This page collects the calculated band gap and volume per atom of 17 crystals that contain lead, obtained with PBE+D3(BJ) in VASP. The mean atomic mass follows from the formula alone and was not calculated.

```json
[
  {"crystal": "PbTe (CsCl type)", "mean atomic mass (u)": 167.40, "band gap (eV)": 0.00, "volume per atom (Å³)": 30.47},
  {"crystal": "PbTe (rock salt)", "mean atomic mass (u)": 167.40, "band gap (eV)": 0.73, "volume per atom (Å³)": 33.83},
  {"crystal": "PbI2 (CdI2 type)", "mean atomic mass (u)": 153.67, "band gap (eV)": 2.18, "volume per atom (Å³)": 41.82},
  {"crystal": "PbSe (rock salt)", "mean atomic mass (u)": 143.09, "band gap (eV)": 0.31, "volume per atom (Å³)": 28.85},
  {"crystal": "PbSe (Cmcm)", "mean atomic mass (u)": 143.09, "band gap (eV)": 0.99, "volume per atom (Å³)": 28.07},
  {"crystal": "PbS (Cmcm)", "mean atomic mass (u)": 119.63, "band gap (eV)": 1.22, "volume per atom (Å³)": 25.53},
  {"crystal": "PbS (P4/nmm)", "mean atomic mass (u)": 119.63, "band gap (eV)": 0.92, "volume per atom (Å³)": 27.10},
  {"crystal": "PbS (P6_3mc)", "mean atomic mass (u)": 119.63, "band gap (eV)": 0.24, "volume per atom (Å³)": 26.54},
  {"crystal": "PbS (rock salt)", "mean atomic mass (u)": 119.63, "band gap (eV)": 0.37, "volume per atom (Å³)": 26.11},
  {"crystal": "PbS (CsCl type)", "mean atomic mass (u)": 119.63, "band gap (eV)": 0.00, "volume per atom (Å³)": 23.25},
  {"crystal": "PbO (Pbcm)", "mean atomic mass (u)": 111.60, "band gap (eV)": 2.05, "volume per atom (Å³)": 19.41},
  {"crystal": "PbO (Pmmn)", "mean atomic mass (u)": 111.60, "band gap (eV)": 1.26, "volume per atom (Å³)": 20.31},
  {"crystal": "SnPb3O4 (Pmm2)", "mean atomic mass (u)": 100.54, "band gap (eV)": 0.80, "volume per atom (Å³)": 19.53},
  {"crystal": "CsPbCl3 (cubic perovskite)", "mean atomic mass (u)": 89.29, "band gap (eV)": 3.03, "volume per atom (Å³)": 36.52},
  {"crystal": "PbF2 (fluorite)", "mean atomic mass (u)": 81.73, "band gap (eV)": 4.42, "volume per atom (Å³)": 17.60},
  {"crystal": "PbO2 (rutile)", "mean atomic mass (u)": 79.73, "band gap (eV)": 0.05, "volume per atom (Å³)": 14.51},
  {"crystal": "PbO2 (R-3m)", "mean atomic mass (u)": 79.73, "band gap (eV)": 0.00, "volume per atom (Å³)": 13.64}
]
```

With one element replaced by the next in its group, the band gap follows no single direction: PbS (rock salt) 0.37 eV, PbSe (rock salt) 0.31 eV, PbTe (rock salt) 0.73 eV. The volume per atom says little about the band gap in this set of crystals.